The table gives the density and band gap calculated for 13 crystals of three elements. The calculations were performed with the unnamed plane-wave code at the r2SCAN level.

```
crystal                   density (g/cm³)  band gap (eV)
H7NF4 (R3c)                           1.6           8.29
KH3F4 (R-3c)                          2.2           8.55
KNaF2 (R-3m)                          2.7           6.98
Al2GaP3 (P3m1)                        2.9           1.88
KGeF3 (cubic perovskite)              3.3           2.04
CdSiP2 (chalcopyrite)                 4.0           1.60
MgBe2Te3 (P3m1)                       4.5           2.30
Ge2SiN4 (Pm)                          4.7           3.43
La3GaN4 (Pm)                          5.9           0.86
Mo5SnO12 (C2/m)                       6.5           0.00
BiVO4 (I4_1/a)                        7.1           2.48
TlBiSe2 (R-3m)                        7.9           0.44
CoPdO2 (R-3m)                         8.0           0.00
```

Among the crystals considered, CoPdO2 has the highest density, at 8.0 g/cm³, while the lowest density, 1.6 g/cm³, is obtained for H7NF4. A tendency for the band gap to be smaller in crystals whose density is higher can be seen in the table.

Contrary to this tendency, Ge2SiN4 has a higher density than Al2GaP3 (4.7 g/cm³ against 2.9 g/cm³), while its band gap is larger (3.43 eV against 1.88 eV). When the crystals are grouped, the 4 that contain fluorine show a mean density of 2.5 g/cm³, while the remainder show 5.7 g/cm³.